### Crystals of two elements: density and Fermi velocity

The table lists the density and Fermi velocity of 20 crystals of two elements, calculated with MS-B86bl in VASP.

```
crystal               density (g/cm³)  mean Fermi velocity (×10⁵ m/s)
AgAu (R-3m)                      14.8                            13.5
GaTe (rock salt)                  6.6                            12.1
Zn2Ge (antifluorite)              6.3                            10.6
TaC (rock salt)                  14.5                            10.0
GaSe (rock salt)                  5.9                             9.7
GaS (rock salt)                   4.7                             8.5
InAs (NiAs type)                  6.7                             7.6
Al3Pt (Cu3Au type)                7.6                             6.8
PtRu3 (Cu3Au type)               15.0                             6.3
TiN (zinc blende)                 4.2                             5.6
TiIr3 (Cu3Au type)               18.4                             4.8
YGe (Cmcm)                        5.9                             4.8
VRu3 (Cu3Au type)                10.9                             4.5
Fe3Mo (Cu3Au type)                9.4                             4.1
NiAu (R-3m)                      14.9                             3.9
VMn3 (Cu3Au type)                 8.0                             3.6
CdSe (rock salt)                  6.8                             3.6
VCo3 (Cu3Au type)                 9.0                             3.2
Zr3In (I4/mmm)                    7.2                             3.1
CuPd (CsCl type)                 10.7                             3.1
```

TiIr3 has the highest density in the table (18.4 g/cm³). The lowest density is found for TiN (4.2 g/cm³). Knowing the density of a crystal in this table does not allow a useful estimate of its Fermi velocity. With densities of 6.6 g/cm³ and 6.7 g/cm³, GaTe and InAs are almost equal in density. Their Fermi velocities, 12.1 ×10⁵ m/s and 7.6 ×10⁵ m/s, are not.